## Crystals of three elements, elastic constant C13 and density

Table of elastic constant C13 and density, calculated with PET-OMat-S in UPET 0.3.1, covering 13 crystals of three elements.

```
crystal            C13 (GPa)  density (g/cm³)
LiGaTe2 (R3m)          10.91            4.475
SrP2C (R-3m)           21.67            2.143
Mn2HgTe3 (I-4m2)       27.57            5.722
MgMnTe2 (P-3m1)        30.66            5.383
LaScH4 (R-3m)          40.47            4.329
Cu3Ag3Sn2 (R3m)        66.26            9.058
GaCd4Ni5 (P4/m)        97.32            9.189
AlNi2Cu2 (R-3m)        98.69            7.601
MnFe2Pd3 (P4/mmm)     101.22            9.463
TiAl2Pd3 (P-3m1)      103.74            7.741
Co6SiGe2 (P-6)        114.55            8.452
Hf5CN4 (I4/m)         118.05           13.459
WMo2C3 (P-6m2)        169.62           10.896
```

Of all entries, Hf5CN4 shows the highest density (13.459 g/cm³) and SrP2C the lowest (2.143 g/cm³). In crystals whose density is higher, the elastic constant C13 is mostly higher. GaCd4Ni5 goes against this: its density is higher than that of TiAl2Pd3 (9.189 g/cm³ against 7.741 g/cm³), yet its elastic constant C13 of 97.32 GPa is lower than the 103.74 GPa of TiAl2Pd3.